### Computed substitution energy and distance to the site's neighbours for lead-doped crystals

We calculated the substitution energy and distance to the site's neighbours of 7 lead-doped crystals. The calculations used PET-MAD-S 1.6 and were run in UPET 0.3.1.

\begin{tabular}{lrrrr}
\hline
crystal & crystal structure & defect & substitution energy (eV) & mean distance to neighbours (Å) \\
\hline
MgAl3 & Cmmm & Pb-doped, cell of 32 atoms & 0.7 & 3.031 \\
Al & I4/mmm & Pb-doped, cell of 36 atoms & 1.5 & 2.976 \\
Al4Ni3Pt & Cmmm & Pb-doped, cell of 32 atoms & 4.9 & 2.848 \\
In5As3P2 & Imm2 & Pb-doped, cell of 30 atoms & 1.2 & 2.698 \\
ScBi2SbTe6 & – & Pb-doped, sheet, cell of 20 atoms & -0.3 & 3.225 \\
TiAl6Pt2 & I4/mmm & Pb-doped, cell of 36 atoms & 2.1 & 2.679 \\
InCuSeS & R3m & Pb-doped, cell of 28 atoms & 1.1 & 2.861 \\
\hline
\end{tabular}

The distance to the site's neighbours is largest for Pb-doped ScBi2SbTe6 (3.225 Å) and smallest for Pb-doped TiAl6Pt2 (2.679 Å). The substitution energy and the distance to the site's neighbours tend to move in opposite directions. A higher substitution energy usually comes with a smaller distance to the site's neighbours. Compare Pb-doped Al with Pb-doped In5As3P2. The substitution energy is 1.5 eV for Pb-doped Al and 1.2 eV for Pb-doped In5As3P2. The distance to the site's neighbours is 2.976 Å for Pb-doped Al and 2.698 Å for Pb-doped In5As3P2, so it is larger for the crystal with the higher substitution energy.

The defects are neutral. Their energies are for atoms exchanged with the pure elements.